### Calculated volume per atom and lattice parameter b of crystals of space group P1

Using PBE+D3(BJ) as implemented in the unnamed plane-wave code, the volume per atom and lattice parameter b of 12 crystals of space group P1 were calculated. The results are shown below.

| crystal | volume per atom (Å³) | b (Å) |
|---|---|---|
| Sb8Te6Se5S | 28.876 | 8.2636 |
| Sb4Te3SeS2 | 28.289 | 8.1902 |
| GaIn2Se3 | 27.626 | 6.8368 |
| TaNbBr5Cl3 | 27.358 | 7.0066 |
| Si2Se3S | 26.373 | 5.7518 |
| Nb2Br3Cl5 | 26.254 | 6.8790 |
| TeSe5 | 25.674 | 6.6599 |
| WTeS | 21.459 | 6.6316 |
| Nb3WSe4S4 | 19.755 | 6.6459 |
| Nb5W3Se8S8 | 19.559 | 6.6142 |
| Nb3W5Se8S8 | 19.136 | 6.5407 |
| PtSeS | 18.666 | 6.0412 |

The volume per atom and the lattice parameter b tend to rise together: a larger volume per atom usually comes with a larger lattice parameter b. Si2Se3S goes against this trend. Its volume per atom is larger than that of Nb3WSe4S4, 26.373 Å³ against 19.755 Å³. Yet its lattice parameter b is smaller, 5.7518 Å against 6.6459 Å. For the 4 crystals in the table that contain tungsten, the mean volume per atom comes to 19.977 Å³. The remaining crystals have a mean of 26.140 Å³.